# A table of volume per atom, band gap and static permittivity for crystals that contain germanium

Below you will find 10 crystals that contain germanium, together with their volume per atom, band gap and static permittivity. These numbers were calculated using the unnamed plane-wave code and PBE. Unlike the other columns, the mean atomic mass is simply worked out from the formula of each crystal.

\begin{tabular}{lrrrr}
\hline
crystal & volume per atom (Å³) & band gap (eV) & mean atomic mass (u) & static relative permittivity \\
\hline
SiGeO4 (Cmmm) & 8.9 & 2.72 & 27.45 & 13.6 \\
Si2GeN4 (Imma) & 9.0 & 1.85 & 26.40 & 14.6 \\
Si5GeN8 (Pm) & 11.0 & 3.90 & 23.22 & 8.5 \\
Si2GeN4 (P2\_1/m) & 11.3 & 3.46 & 26.40 & 8.8 \\
Si3Ge3N8 (P-6) & 11.6 & 2.97 & 29.59 & 9.2 \\
Si3Ge3N8 (Pm) & 11.6 & 3.05 & 29.59 & 9.1 \\
NaGe2N3 (Cmc2\_1) & 12.6 & 2.28 & 35.05 & 10.0 \\
Ge3N4 (P31c) & 12.8 & 1.94 & 39.13 & 10.1 \\
SiGe2Sn3C6 (Cm) & 14.0 & 1.18 & 50.13 & 12.8 \\
MgGeP2 (Pna2\_1) & 22.7 & 1.37 & 39.72 & 11.8 \\
\hline
\end{tabular}

Of the crystals in the table, Si2GeN4 (Imma) has the highest static permittivity, at 14.6, and Si5GeN8 has the lowest, at 8.5. As a rule, crystals with a higher static permittivity have a smaller band gap, though there are exceptions.

Compare SiGeO4 with Ge3N4. Although SiGeO4 has the higher static permittivity of the two (13.6 and 10.1), its band gap of 2.72 eV is larger than the 1.94 eV of Ge3N4. Averaged over the 7 crystals that contain nitrogen, the static permittivity is 10.0, compared with 12.7 for the remaining crystals.